Crystals of space group P-4m2 that contain tin: lattice parameter a and formation energy

Using GPAW at the WC level, we calculated the lattice parameter a and formation energy of 7 crystals of space group P-4m2 that contain tin. The values are listed below.

| crystal | a (Å) | formation energy (eV/atom) |
|---|---|---|
| HfSnO4 | 3.564 | −2.5619 |
| SnSiO4 | 3.227 | −1.7948 |
| GeSnO4 | 3.389 | −1.4715 |
| CdSnSe2 | 4.434 | −0.2939 |
| Ge3Sn | 4.171 | 0.0374 |
| Si2GeSn | 4.079 | 0.1134 |
| GeSnPb2 | 4.604 | 0.2350 |

There is a general tendency for the lattice parameter a to rise with the formation energy: a higher formation energy mostly goes with a larger lattice parameter a. The trend does not hold everywhere. Compare Si2GeSn and CdSnSe2, with a formation energy of 0.1134 eV/atom and −0.2939 eV/atom respectively. Although Si2GeSn has the higher formation energy, its lattice parameter a of 4.079 Å is smaller than the 4.434 Å found for CdSnSe2.